Crystals that contain germanium, calculated elastic constant C11 and estimated Vickers hardness

The table lists the elastic constant C11 and estimated Vickers hardness of 10 crystals that contain germanium, as calculated with PBE in the unnamed plane-wave code.

```
crystal,structure,C11 (GPa),estimated Vickers hardness (GPa)
Si2Ge3SnN8,R-3m,478,25
GeSnC6,P-42m,362,25
Ge3N4,Fd-3m,347,24
Si5GeC4,I-4,323,21
SiGe5N8,I-4,274,16
Si5Ge,P3m1,172,9
SiGe,P-6m2,157,8
Si4Ge5Sn,I-4m2,139,7
SiGe7,P3m1,127,7
SiGe4Sn3,P-43m,83,5
```

Crystals with a higher elastic constant C11 tend to have a higher estimated Vickers hardness as well. The mean elastic constant C11 is 366 GPa for the 3 crystals that contain nitrogen and 195 GPa for all others. Among the listed crystals, the elastic constant C11 is highest for Si2Ge3SnN8, at 478 GPa, and lowest for SiGe4Sn3, at 83 GPa.